Results for films with (110) faces: electron affinity and ionisation energy

For 6 films with (110) faces, electron affinity and ionisation energy were calculated with PBE+D3(BJ) in PySCF and are given in the table. Before these calculations, the structures had been relaxed with PBEsol.

```
crystal       crystal structure                    film  electron affinity (eV)  ionisation energy (eV)
CsBr(110)             CsCl type                  12.0 Å                    1.11                     5.2
CaTe(110)             rock salt                   6.7 Å                    3.09                     3.9
In2SbAs(110)                  –  9 Å, Sb at the surface                    3.74                     4.4
InAs(110)                     –  9 Å, As at the surface                    4.00                     4.9
In2AsP(110)                   –   9 Å, P at the surface                    4.26                     5.2
In2AsN(110)                   –   9 Å, N at the surface                    4.67                     4.8
```

The largest electron affinity was found for In2AsN(110), at 4.67 eV. The smallest electron affinity was that of CsBr(110), at 1.11 eV. The data gave no sign of a clear link between ionisation energy and electron affinity.